## Results for films with (001) faces: work function and density of states near the Fermi level

Here are the work function and density of states near the Fermi level of 18 films with (001) faces. None of these values is taken from experiment: each comes from my own r2SCAN calculation in GPAW. All structures were first relaxed with PBE, and I used them as they were.

<table>
<tr><th>crystal</th><th>crystal structure</th><th>film</th><th>work function (eV)</th><th>DOS within 0.2 eV of the Fermi level (states/eV per atom)</th></tr>
<tr><td>Ta2Mo3(001)</td><td>–</td><td>8 Å, Ta at the surface</td><td>4.1</td><td>1.08</td></tr>
<tr><td>Ta(001)</td><td>bcc</td><td>10.0 Å</td><td>3.8</td><td>0.82</td></tr>
<tr><td>Sc3Ag4Au2(001)</td><td>–</td><td>14 Å, Au at the surface</td><td>4.8</td><td>0.69</td></tr>
<tr><td>MoSiGe(001)</td><td>Cmcm</td><td>4.6 Å</td><td>4.4</td><td>0.67</td></tr>
<tr><td>Te(001)</td><td>Pm-3m</td><td>9.6 Å</td><td>4.6</td><td>0.64</td></tr>
<tr><td>AgAu2Pt2(001)</td><td>–</td><td>7 Å, Pt at the surface</td><td>5.2</td><td>0.60</td></tr>
<tr><td>MoGe2(001)</td><td>–</td><td>12 Å, Ge at the surface</td><td>4.5</td><td>0.50</td></tr>
<tr><td>WSi2(001)</td><td>–</td><td>8 Å, Si at the surface</td><td>4.6</td><td>0.49</td></tr>
<tr><td>TiGe2(001)</td><td>Fddd</td><td>4.4 Å</td><td>3.9</td><td>0.46</td></tr>
<tr><td>S(001)</td><td>Cmmm</td><td>12.9 Å</td><td>4.7</td><td>0.44</td></tr>
<tr><td>Al2Ga(001)</td><td>Immm</td><td>17.4 Å</td><td>4.3</td><td>0.44</td></tr>
<tr><td>V2B3(001)</td><td>Cmcm</td><td>10.4 Å</td><td>4.8</td><td>0.42</td></tr>
<tr><td>Co2MoB4(001)</td><td>Immm</td><td>12.4 Å</td><td>5.0</td><td>0.36</td></tr>
<tr><td>Al4Cu(001)</td><td>C2/m</td><td>17.8 Å</td><td>4.3</td><td>0.33</td></tr>
<tr><td>Al2CuAg2(001)</td><td>–</td><td>9 Å, Ag at the surface</td><td>4.2</td><td>0.29</td></tr>
<tr><td>AlPt(001)</td><td>P2_13</td><td>9.8 Å</td><td>4.6</td><td>0.27</td></tr>
<tr><td>SiC(001)</td><td>rock salt</td><td>8.1 Å</td><td>4.7</td><td>0.27</td></tr>
<tr><td>YAs(001)</td><td>rock salt</td><td>17.5 Å</td><td>4.1</td><td>0.05</td></tr>
</table>

Among these crystals, the density of states near the Fermi level of Ta2Mo3(001) is highest, at 1.08 states/eV per atom, while that of YAs(001) is lowest, at 0.05 states/eV per atom. In this table I find no clear relation between the work function and the density of states near the Fermi level. I average the density of states near the Fermi level separately: 0.65 states/eV per atom for the 4 crystals that contain molybdenum, and 0.44 states/eV per atom for the rest.